**Computed mean nearest-neighbour distance, shear modulus, density and longitudinal speed of sound of some crystals that contain barium**

Calculations with SevenNet-l3i5 in SevenNet give the mean nearest-neighbour distance, shear modulus, density and longitudinal speed of sound of the 10 crystals that contain barium collected in the table.

| crystal | structure | mean nearest-neighbour distance (Å) | shear modulus (GPa) | density (g/cm³) | longitudinal speed of sound (km/s) |
|---|---|---|---|---|---|
| BaCaW2S6 | P4/mmm | 2.5735 | 23.80 | 5.5 | 4.80 |
| BaSrZrTiO6 | F-43m | 2.1848 | 79.82 | 5.5 | 6.93 |
| Ba3Mg2ZnB3O9F3 | R3 | 1.7681 | 30.22 | 4.3 | 5.30 |
| BaZr2PbO6 | Pmm2 | 2.2087 | 62.06 | 6.7 | 5.55 |
| Ba3ZrHf2O9 | P4/mmm | 2.2781 | 94.76 | 7.4 | 6.17 |
| Ba2TiMnO6 | Fm-3m | 2.1636 | 90.63 | 6.1 | 6.62 |
| Ba3ZrSn2O9 | P4/mmm | 2.2686 | 89.58 | 6.6 | 6.33 |
| Ba3SrMn4O12 | P-3m1 | 2.1277 | 58.35 | 5.7 | 5.64 |
| BaTaO3 | cubic perovskite | 2.2363 | 77.75 | 8.6 | 5.76 |
| BaAlGaO3F2 | P-62c | 1.9593 | 40.58 | 4.9 | 5.39 |

Crystals with a higher shear modulus mostly have a higher longitudinal speed of sound as well. An exception is Ba3ZrHf2O9: its shear modulus is higher than that of BaSrZrTiO6 (94.76 GPa against 79.82 GPa), yet its longitudinal speed of sound is lower (6.17 km/s against 6.93 km/s). No crystal in the table exceeds BaSrZrTiO6 in longitudinal speed of sound, which reaches 6.93 km/s there, and none falls below BaCaW2S6, at 4.80 km/s.